The table below lists the maximum zone-centre phonon frequency without LO shift and elastic constant C12 of 12 crystals of space group R3, all calculated with PET-OMat-S in UPET.

```json
[
  {"crystal": "TiNiBi2Te6", "max. phonon at Γ, no LO shift (cm⁻¹)": 171.0, "C12 (GPa)": 41.2},
  {"crystal": "Ti3Nb3SnSb", "max. phonon at Γ, no LO shift (cm⁻¹)": 250.1, "C12 (GPa)": 102.8},
  {"crystal": "ScIn3O6", "max. phonon at Γ, no LO shift (cm⁻¹)": 582.4, "C12 (GPa)": 133.5},
  {"crystal": "LiHf2FeO6", "max. phonon at Γ, no LO shift (cm⁻¹)": 690.1, "C12 (GPa)": 113.0},
  {"crystal": "Li2ZrMoO6", "max. phonon at Γ, no LO shift (cm⁻¹)": 819.4, "C12 (GPa)": 53.4},
  {"crystal": "Fe3PdPt3", "max. phonon at Γ, no LO shift (cm⁻¹)": 204.4, "C12 (GPa)": 135.9},
  {"crystal": "Fe4Si3Pb", "max. phonon at Γ, no LO shift (cm⁻¹)": 403.6, "C12 (GPa)": 83.7},
  {"crystal": "Hf3Sn3N8", "max. phonon at Γ, no LO shift (cm⁻¹)": 765.1, "C12 (GPa)": 97.8},
  {"crystal": "Ru4Si3Ge", "max. phonon at Γ, no LO shift (cm⁻¹)": 420.1, "C12 (GPa)": 133.4},
  {"crystal": "TiFe2PbO6", "max. phonon at Γ, no LO shift (cm⁻¹)": 635.4, "C12 (GPa)": 123.7},
  {"crystal": "FeCuGe2O6", "max. phonon at Γ, no LO shift (cm⁻¹)": 638.1, "C12 (GPa)": 158.2},
  {"crystal": "AlGa5As6", "max. phonon at Γ, no LO shift (cm⁻¹)": 336.8, "C12 (GPa)": 39.6}
]
```

- In this table the elastic constant C12 and the maximum zone-centre phonon frequency without LO shift show no clear relation to each other.
- ScIn3O6 and Fe3PdPt3 have almost the same elastic constant C12, 133.5 GPa and 135.9 GPa, but their maximum zone-centre phonon frequency without LO shift differs clearly, 582.4 cm⁻¹ against 204.4 cm⁻¹.
- Among these crystals, AlGa5As6 has the lowest elastic constant C12, 39.6 GPa, while FeCuGe2O6 has the highest elastic constant C12, 158.2 GPa.
- Averaged over the 5 crystals that contain iron, the elastic constant C12 is 122.9 GPa. For the remaining crystals the average is 86.0 GPa.